This table holds calculated volume per atom and longitudinal speed of sound for 6 crystals that contain silicon. The calculations used MACE-MPA-0 and were run in MACE.

| crystal | structure | volume per atom (Å³) | longitudinal speed of sound (km/s) |
|---|---|---|---|
| ZrHfSiSnO8 | Pmm2 | 12.455 | 6.688 |
| NbNiSi | P4_2/mmc | 15.343 | 5.479 |
| Pt2SiGe | P2_1/c | 16.037 | 4.284 |
| BaSiO3 | Amm2 | 13.951 | 5.401 |
| SiAs2O7 | P2_1/c | 11.253 | 6.902 |
| Zr3Si3N8 | C2 | 12.167 | 6.904 |

Of the crystals in the table, Pt2SiGe has the largest volume per atom, at 16.037 Å³, and SiAs2O7 has the smallest volume per atom, at 11.253 Å³. Crystals with a larger volume per atom mostly have a lower longitudinal speed of sound. Against this trend, NbNiSi has a longitudinal speed of sound of 5.479 km/s, which is higher than the 5.401 km/s of BaSiO3, although its volume per atom of 15.343 Å³ is larger than the 13.951 Å³ of BaSiO3. Averaged over the 3 crystals that contain oxygen, the volume per atom is 12.553 Å³. For the rest it is 14.516 Å³.